# Results for crystals that contain arsenic: mean nearest-neighbour distance and density

Below: mean nearest-neighbour distance and density for 14 crystals that contain arsenic, as calculated with SevenNet-0 in SevenNet. The column for mean atomic mass came from the chemical formula alone, not from any calculation.

| crystal | structure | mean nearest-neighbour distance (Å) | density (g/cm³) | mean atomic mass (u) |
|---|---|---|---|---|
| Na6AsPO8 | P23 | 1.9066 | 2.8 | 23.2 |
| Be4Si3GeAs4P4 | Cm | 2.2202 | 3.5 | 38.5 |
| Al4SbAs2P | Cm | 2.4418 | 3.5 | 51.3 |
| Al3Ga2SbAs4 | R3m | 2.4924 | 4.3 | 64.2 |
| Al2Ga3As5 | R3m | 2.4818 | 4.5 | 63.8 |
| MnAs2O6 | P-31m | 1.9077 | 5.0 | 33.4 |
| GaAs | zinc blende | 2.4904 | 5.1 | 72.3 |
| Ag3AsS3 | C2/c | 2.3866 | 5.2 | 70.7 |
| Ga4Sb3As | R3m | 2.6079 | 5.3 | 89.9 |
| Ga2In2SbAs3 | Cm | 2.5903 | 5.3 | 89.5 |
| GaIn2BAs4 | Pm | 2.3356 | 5.4 | 76.2 |
| BaPd2As2 | P4/mmm | 2.7810 | 7.4 | 100.0 |
| MnRuAs | P-62m | 2.5344 | 8.6 | 77.0 |
| TaNbAsP | Cm | 2.5473 | 9.3 | 94.9 |

Crystals with a higher density mostly had a higher mean atomic mass as well. One case ran the other way: MnAs2O6, with the higher density (5.0 g/cm³ against 3.5 g/cm³ for Al4SbAs2P), had a mean atomic mass of 33.4 u, lower than the 51.3 u of Al4SbAs2P.

The volume per atom of Al4SbAs2P was 24.09 Å³, that of MnAs2O6 11.01 Å³. This larger volume outweighed the heavier atoms of Al4SbAs2P, so Al4SbAs2P came out less dense. Density being mean atomic mass over volume per atom, nothing else was needed to explain it. TaNbAsP came out with the highest density (9.3 g/cm³), while Na6AsPO8 had the lowest density (2.8 g/cm³). Although the density was almost equal for MnAs2O6 and GaAs (5.0 g/cm³, 5.1 g/cm³), the mean atomic mass was 33.4 u for MnAs2O6 and 72.3 u for GaAs.